## Data set: basal-plane product of resistivity and mean free path and mean nearest-neighbour distance of elemental crystals

This data set lists the basal-plane product of resistivity and mean free path and mean nearest-neighbour distance of 13 elemental crystals. All values were calculated with PBE in GPAW 26.7.0.

| crystal | basal-plane product of resistivity and mean free path (×10⁻¹⁶ Ω m²) | mean nearest-neighbour distance (Å) |
|---|---|---|
| Sn (I4_1/amd) | 7.905 | 3.0647 |
| Mo (bcc) | 6.026 | 2.7368 |
| Ir (hcp) | 5.000 | 2.7333 |
| Ru (hcp) | 5.183 | 2.6591 |
| Sc (hcp) | 14.185 | 3.2126 |
| Os (hcp) | 6.462 | 2.6889 |
| Sr (hcp) | 39.525 | 4.2523 |
| Cd (hcp) | 12.306 | 3.0200 |
| Lu (hcp) | 14.434 | 3.3994 |
| Ag (P6_3/mmc) | 8.662 | 2.9167 |
| Tl (hcp) | 13.503 | 3.4520 |
| Si (I4_1/amd) | 6.300 | 2.5070 |
| Al (I4_1/amd) | 5.114 | 2.7315 |

In most cases, the entries with a larger basal-plane product of resistivity and mean free path are also those with a larger mean nearest-neighbour distance. The trend does not hold for Si and Ir. Although Si has the larger basal-plane product of resistivity and mean free path of the two (6.300 ×10⁻¹⁶ Ω m² versus 5.000 ×10⁻¹⁶ Ω m²), its mean nearest-neighbour distance of 2.5070 Å is smaller than that of Ir (2.7333 Å). Sr has the largest basal-plane product of resistivity and mean free path of all entries, at 39.525 ×10⁻¹⁶ Ω m². At the other end is Ir, with 5.000 ×10⁻¹⁶ Ω m².